## The formation energy, band gap and lattice parameter b of crystals of space group Cmcm that contain oxygen

None of the values in this table are measured. The formation energy, band gap and lattice parameter b of these 6 crystals of space group Cmcm that contain oxygen come from revPBE calculations carried out in SIESTA.

| crystal | formation energy (eV/atom) | band gap (eV) | b (Å) |
|---|---|---|---|
| SrO2 | −1.976 | 2.676 | 8.630 |
| VInO4 | −2.054 | 2.784 | 8.721 |
| TaInO4 | −2.197 | 2.859 | 9.003 |
| CaTi2PbO6 | −2.727 | 1.355 | 7.907 |
| MgTi2O4 | −2.737 | 0.000 | 9.705 |
| CaTi2O4 | −2.899 | 0.000 | 9.882 |

If we sort the table by formation energy, SrO2 comes out on top with −1.976 eV/atom and CaTi2O4 at the bottom with −2.899 eV/atom. A larger band gap usually goes with a higher formation energy in this table. This is a tendency, and it has exceptions. A counterexample is TaInO4, which has a larger band gap than SrO2 (2.859 eV against 2.676 eV) and still a formation energy that is lower (−2.197 eV/atom against −1.976 eV/atom). It helps to group the crystals. Those that contain titanium, 3 in all, have a mean formation energy of −2.788 eV/atom, while the others come to −2.076 eV/atom.